Current results on bulk modulus, shear modulus and band gap for crystals that contain cadmium

So far I have finished 15 crystals that contain cadmium. The table shows their bulk modulus, shear modulus and band gap, all calculated with PBE in the unnamed plane-wave code.

```
crystal             bulk modulus (GPa)  shear modulus (GPa)  band gap (eV)
ZnCd2Sb2P4 (P-42m)               51.99                   11           0.00
MnCdTe2 (R3m)                    37.07                   13           0.41
NbVZnCdO7 (P1)                   77.32                   28           2.86
CdSe (wurtzite)                  44.59                   15           0.54
Cd2Hg3Te3Se2 (Cm)                37.45                   13           0.00
ZnCd3S4 (Pmm2)                   56.52                   20           1.17
CdHg2Te3 (P3m1)                  34.42                   13           0.00
Ga2CdO4 (spinel)                155.07                   54           1.61
ZnCd3Se4 (Pmm2)                  47.10                   17           0.57
CdSnP2 (I-42d)                   57.17                   29           0.25
Zn2CdSb2P4 (P-42m)               52.93                   10           0.00
CdSnPb4Te6 (P-3m1)               40.03                   16           0.55
Ga2CdSe4 (I-4)                   31.72                   19           1.34
Zn3CdTe2S2 (Cmm2)                50.16                   22           0.66
ZnCd3SeS3 (Pmm2)                 54.19                   20           1.02
```

Ga2CdO4 comes out with the highest shear modulus in the table, 54 GPa, while the lowest shear modulus, 10 GPa, belongs to Zn2CdSb2P4. I see a general tendency for a larger band gap to go with a higher shear modulus. The trend fails for Ga2CdSe4 and CdSnP2. Ga2CdSe4 leads in band gap, 1.34 eV to 0.25 eV, and yet its shear modulus of 19 GPa is lower than the 29 GPa of CdSnP2.